**Crystals of space group R3m: mean nearest-neighbour distances**

This table holds calculated mean nearest-neighbour distances for 18 crystals of space group R3m. The method was MACE-MPA-0, run in MACE. Bear in mind that the mean atomic mass is not a computed value. The formula fixes it.

```
crystal     mean atomic mass (u)  mean nearest-neighbour distance (Å)
LaTlSeS                      114                                 3.03
Ga2In3Sb5                    109                                 2.76
ZnSiBi2                      128                                 2.70
Hg7Se5S2                     133                                 2.67
Al4Sb2AsP                     57                                 2.51
Hf2InC                       121                                 2.49
Al2Ga3As4P                    59                                 2.45
YScIn2N4                      52                                 2.34
Ga5AsP3N                      53                                 2.27
TaVCN                         64                                 2.11
Ti7NbC4                       40                                 2.11
Al2Cd3O6                      44                                 2.04
Si2GeC                        35                                 2.03
ScAlCdO4                      35                                 1.99
MgGa4CdO8                     39                                 1.97
Hf3GeO8                       61                                 1.86
InBAsN                        54                                 1.86
HfSi2GeO8                     36                                 1.66
```

Crystals with a higher mean atomic mass tend to have a larger mean nearest-neighbour distance as well. The rule is not strict. Hf3GeO8 is an exception. Its mean atomic mass is higher than that of Ti7NbC4 (61 u against 40 u). Yet its mean nearest-neighbour distance is smaller: 1.86 Å against 2.11 Å. Likewise, compare InBAsN with Si2GeC. With 54 u, InBAsN has the higher mean atomic mass, while Si2GeC has 35 u. Still, the mean nearest-neighbour distance of InBAsN is smaller: 1.86 Å, whereas Si2GeC has 2.03 Å. LaTlSeS has the largest mean nearest-neighbour distance in the table, at 3.03 Å. HfSi2GeO8 has the smallest mean nearest-neighbour distance, at 1.66 Å.